Below are volume per atom and minimum direct gap of 13 crystals that contain germanium. All values were calculated with r2SCAN+D3(BJ) using GPAW.

```
crystal          structure  volume per atom (Å³)  minimum direct gap (eV)
CsGeI3    cubic perovskite                41.480                    0.544
GeSbTe3                R-3                32.484                    0.376
ZrGeTe4             Cmc2_1                29.633                    0.558
GeS2                  Ibam                25.693                    2.300
GeSn3Se8              P2/m                25.358                    0.558
GeSnSe4              P-3m1                24.464                    0.683
GeS2                 I-42d                23.251                    3.142
GeS2                P3_121                22.600                    2.317
GeS2              P4_2/nmc                22.121                    1.746
GeO2                 Fd-3m                20.995                    3.468
GeO2                P6_322                17.365                    4.078
GeC               wurtzite                11.840                    3.375
MgGeO3                P4mm                11.113                    3.289
```

The volume per atom ranges from 11.113 Å³ for MgGeO3 to 41.480 Å³ for CsGeI3. A larger volume per atom tends to go with a smaller minimum direct gap in this set. The trend breaks for GeS2 (Ibam) and GeSnSe4. Although the volume per atom of GeS2 (Ibam) is larger, at 25.693 Å³ against 24.464 Å³, its minimum direct gap of 2.300 eV is larger than the 0.683 eV of GeSnSe4. GeS2 (I-42d) and GeS2 (P4_2/nmc) also go against the tendency. The volume per atom of GeS2 (I-42d) is larger, 23.251 Å³ compared with 22.121 Å³, while the minimum direct gap of GeS2 (I-42d) is larger, 3.142 eV compared with 1.746 eV for GeS2 (P4_2/nmc). 3 entries contain oxygen. Their volume per atom averages 16.491 Å³, compared with 25.892 Å³ for the others. GeS2 (Ibam): volume per atom 25.693 Å³, minimum direct gap 2.300 eV. GeSn3Se8: volume per atom 25.358 Å³, minimum direct gap 0.558 eV. Close in volume per atom, far apart in minimum direct gap.